### Calculated minimum direct gaps of crystals that contain magnesium

Calculated values of minimum direct gaps for 12 crystals that contain magnesium are collected in the table. The calculations used r2SCAN+rVV10 in VASP 6.6.1. The crystal structures were relaxed beforehand with another method, r2SCAN. The mean atomic mass is not a result of the calculations but follows directly from the formula.

```
crystal     structure  minimum direct gap (eV)  mean atomic mass (u)
Mg2SiO4          Pnma                    5.604                    20
MgS            P6_3mc                    4.083                    28
MgSnO3            R-3                    3.642                    38
Mg2ZnO3         P-3m1                    2.801                    27
Mg4PBr5         P-62m                    2.744                    53
MgTiN2           P3m1                    2.124                    25
Mg4PbTe4Se        R3m                    1.811                    89
MgGe2SnN4          Cm                    1.718                    43
NaMgSb         P4/nmm                    1.600                    56
Mg3Zn3P4        P-43m                    1.157                    39
MgZn2CdO4        P3m1                    0.946                    41
Mg3Sb2          Pn-3m                    0.800                    63
```

The minimum direct gap and the mean atomic mass tend to move in opposite directions: a crystal whose minimum direct gap is larger usually has a lower mean atomic mass. Mg4PbTe4Se runs against this: its minimum direct gap is larger than that of MgZn2CdO4 (1.811 eV against 0.946 eV), yet its mean atomic mass, 89 u, is higher than the 41 u of MgZn2CdO4. With 5.604 eV, Mg2SiO4 has the largest minimum direct gap in the table, while Mg3Sb2 has the smallest, 0.800 eV. A mean minimum direct gap of 3.248 eV belongs to the 4 crystals that contain oxygen. For the remaining crystals it is 2.005 eV.